### Point defects in crystals that contain silicon: calculated distance to the site's neighbours and change in volume per atom

Calculations with PET-OMat-S in UPET provided the distance to the site's neighbours and change in volume per atom of the 12 point defects in crystals that contain silicon listed here.

| crystal | crystal structure | defect | mean distance to neighbours (Å) | change in volume (%) |
|---|---|---|---|---|
| CoNi2RuSi8 | P4/mmm | Au-doped, cell of 24 atoms | 2.5468 | 3.300 |
| SiGe2Sn | P3m1 | 25% Bi | 2.8252 | 2.556 |
| PdPt3Si4 | Pm | 12.5% As | 2.6990 | 2.071 |
| NiCuSi | half-Heusler | Ag-doped, cell of 24 atoms | 2.4482 | 2.059 |
| TiTaMo2Si8 | C222 | 12.5% Ga | 2.6899 | 1.563 |
| Si3Ge5 | Cm | 16.7% P | 2.4380 | 0.226 |
| NiPtSi2 | Pmn2_1 | 12.5% Fe | 2.5683 | -0.254 |
| HfNi2Si2 | I4/mmm | Ti-doped, cell of 25 atoms | 2.9574 | -0.773 |
| Si4Ge3 | R3m | 12.5% P | 2.3338 | -0.885 |
| PdPtSi | I-4m2 | Co-doped, cell of 24 atoms | 2.3739 | -1.401 |
| Si2GeSn | P3m1 | B-doped, cell of 36 atoms | 2.2283 | -2.495 |
| Si2GeC | Pmm2 | B-doped, cell of 32 atoms | 2.0495 | -3.148 |

Of the crystals listed, Au-doped CoNi2RuSi8 has the largest change in volume per atom (3.300 %) and B-doped Si2GeC the smallest (-3.148 %). The change in volume per atom and the distance to the site's neighbours tend to rise together: a larger change in volume per atom usually comes with a larger distance to the site's neighbours. Au-doped CoNi2RuSi8 and Ti-doped HfNi2Si2 run against this tendency. The change in volume per atom is 3.300 % for Au-doped CoNi2RuSi8 and -0.773 % for Ti-doped HfNi2Si2, but the distance to the site's neighbours of Au-doped CoNi2RuSi8, 2.5468 Å, is smaller than that of Ti-doped HfNi2Si2, 2.9574 Å.